Runs with MACE-MPA-0 in MACE 0.3.16 give the Debye temperature, estimated Vickers hardness and minimum optical phonon frequency of 15 crystals that contain phosphorus shown below.

```
crystal	structure	elastic Debye temperature (K)	estimated Vickers hardness (GPa)	min. optical phonon at Γ (cm⁻¹)
GaIn4As2P3	R3m	257.62	3.87	34.28
In6As3P2N	P31m	236.37	3.51	50.49
B3PN2	Imm2	970.89	16.35	273.42
Al5GaAs5P	Cm	369.07	5.52	76.23
AlGa2P3	I-4m2	423.17	6.40	91.12
In4As3P	Pc	228.41	3.43	47.48
B2PN	P3m1	872.88	13.83	270.09
Ga2In3AsP4	R3m	293.82	4.57	40.06
Ga3In2P5	R3m	335.53	5.32	44.62
In5AsP4	R3m	263.68	4.03	35.99
AlB3P2N2	P3m1	803.17	12.74	133.09
Al4PN3	Cm	698.49	10.69	153.72
Al3BAs2P2	Pmm2	434.69	6.00	87.84
Al7Sb3P4	R3m	352.51	4.71	34.97
GaBP2	P-4m2	483.08	7.59	149.73
```

- As a rule, where the Debye temperature is higher, the estimated Vickers hardness is higher too.
- Not every pair follows the rule. The Debye temperature of Al3BAs2P2 is higher than that of AlGa2P3, 434.69 K against 423.17 K, yet its estimated Vickers hardness, 6.00 GPa, is lower than that of AlGa2P3, 6.40 GPa.
- The estimated Vickers hardness is highest for B3PN2, at 16.35 GPa, and lowest for In4As3P, at 3.43 GPa.
- Splitting the table gives a mean estimated Vickers hardness of 11.42 GPa for the 5 crystals that contain nitrogen and 5.14 GPa for the rest.